# Densities of states near the Fermi level of crystals of space group Pmm2: Calculated Values

This table covers 9 crystals of space group Pmm2. Their densities of states near the Fermi level come from PBEsol calculations run in FLEUR MaX-R8.1. The mean atomic mass comes from the chemical formula, not from the calculations.

```
crystal     mean atomic mass (u)  DOS within 0.2 eV of the Fermi level (states/eV per atom)
Cd3Ag3Sn2                    112                                                       0.32
TaNbC2                        74                                                       0.80
CoCu                          61                                                       1.08
Zr3Ag3Au2                    124                                                       0.59
AlCu4Ag3                      76                                                       0.28
Hf2TaNbN4                     86                                                       0.29
CuAg5Bi2                     128                                                       0.36
ZrTi3Si4                      43                                                       0.50
MnFeCo2Pt4                   126                                                       0.90
```

Sorting by the mean atomic mass leaves the density of states near the Fermi level without a clear pattern. For the rest of the table the mean density of states near the Fermi level is 0.71 states/eV per atom, compared with 0.39 states/eV per atom for the 4 crystals that contain silver. CuAg5Bi2 and MnFeCo2Pt4 have nearly the same mean atomic mass, 128 u and 126 u, but clearly different densities of states near the Fermi level: 0.36 states/eV per atom and 0.90 states/eV per atom.